Collected here are the Young's modulus and longitudinal speed of sound of 15 crystals that contain antimony, as obtained from PET-OMAD-S calculations in UPET 0.3.1.

```
crystal              Young's modulus (GPa)  longitudinal speed of sound (km/s)
TaSbO5 (Pm)                         172.52                                 6.4
Nb6GaSb (P-4m2)                     172.25                                 5.2
TaNbSb4 (P2/c)                      168.81                                 4.5
Sc4Ni3PdSb4 (P-43m)                 144.78                                 5.1
GaBSb2 (P3m1)                        90.36                                 4.4
Sc4Bi3Sb (Pm-3m)                     90.03                                 3.8
Ga3SbAs2 (P3m1)                      85.05                                 4.3
Ga4In2SbAs3P2 (P1)                   81.06                                 4.5
Li3SbO4 (Pmn2_1)                     78.81                                 5.2
GaAlSb2 (Ima2)                       69.70                                 4.2
GaIn3Sb2AsP (Pmm2)                   60.07                                 3.8
In3BSb4 (P-43m)                      59.49                                 3.7
GaInSb2 (Ima2)                       58.14                                 3.6
SrCd2Sb2 (P-3m1)                     42.82                                 3.2
ScSbTe2S (Cm)                        39.29                                 2.9
```

TaSbO5 has the highest Young's modulus in the table, 172.52 GPa, and ScSbTe2S the lowest Young's modulus, 39.29 GPa. A tendency can be seen for the longitudinal speed of sound to be higher in crystals whose Young's modulus is higher. Against this trend, GaBSb2 has a higher Young's modulus than Li3SbO4 (90.36 GPa and 78.81 GPa), but a longitudinal speed of sound that is lower, 4.4 km/s as opposed to 5.2 km/s.